We ran PET-OMAD-S calculations in UPET for 10 crystals that contain niobium, and the table gives their elastic constant C44, Young's modulus and elastic constant C13.

| crystal | structure | C44 (GPa) | Young's modulus (GPa) | C13 (GPa) |
|---|---|---|---|---|
| NbGaTe2 | P-3m1 | 22 | 41.8 | 38.92 |
| NbVSi | P3m1 | 66 | 92.3 | 138.47 |
| KNbS2 | P6_3/mmc | 44 | 102.5 | 37.08 |
| NbSnC2 | R3m | 27 | 130.6 | 102.88 |
| Nb6WAs5C2 | P3m1 | 142 | 277.1 | 146.88 |
| NbC | WC type | 69 | 292.3 | 156.37 |
| Zr2HfNb2N5 | R3m | 196 | 354.8 | 200.18 |
| Ti3Nb2CN4 | R3m | 190 | 384.5 | 205.75 |
| TiTaNb2C4 | I-4m2 | 119 | 390.6 | 121.19 |
| TiNbIr6 | P-6m2 | 147 | 425.1 | 177.93 |

Of all entries, Ti3Nb2CN4 has the highest elastic constant C13 (205.75 GPa) and KNbS2 the lowest elastic constant C13 (37.08 GPa). In most pairs, the crystal with the higher elastic constant C13 also has the higher elastic constant C44. NbGaTe2 and KNbS2 go against this. The elastic constant C13 is 38.92 GPa for NbGaTe2 and 37.08 GPa for KNbS2, while the elastic constant C44 is 22 GPa for NbGaTe2 and 44 GPa for KNbS2, so NbGaTe2 has the lower elastic constant C44 despite its higher elastic constant C13.

Keep in mind that these calculations say nothing about whether every crystal here can actually be made. Some exist only on paper.